Listed here are 8 films with (110) faces that contain cobalt with their density of states near the Fermi level and maximum atomic spin moment. All values were calculated with HSE06 in the unnamed code. With PBEsol, the crystal structures had been relaxed prior to the calculations reported here.

| crystal | crystal structure | film | DOS within 0.2 eV of the Fermi level (states/eV per atom) | max. spin moment of an atom (μB) |
|---|---|---|---|---|
| Ta10CoRuMo8(110) | – | 9 Å, Ru at the surface | 0.507 | 1.8 |
| MnAlCo2(110) | Heusler | 4.0 Å | 0.382 | 3.7 |
| Mn5Zn2Al3Co10(110) | – | 10 Å, Zn at the surface | 0.370 | 3.8 |
| Mn5Al3Co10Si2(110) | – | 10 Å, Si at the surface | 0.357 | 3.9 |
| CrFeCoGe(110) | F-43m | 4.0 Å | 0.308 | 3.5 |
| Mn2GaCo(110) | F-43m | 6.0 Å | 0.274 | 4.0 |
| Mn5Al3Co10Sn2(110) | – | 10 Å, Sn at the surface | 0.267 | 3.7 |
| Al2GaCo3(110) | P4/mmm | 4.0 Å | 0.236 | 1.7 |

At 0.507 states/eV per atom, the density of states near the Fermi level of Ta10CoRuMo8(110) is the highest in the table, while Al2GaCo3(110) has the lowest, 0.236 states/eV per atom. The density of states near the Fermi level and the maximum atomic spin moment show no clear relation in this table.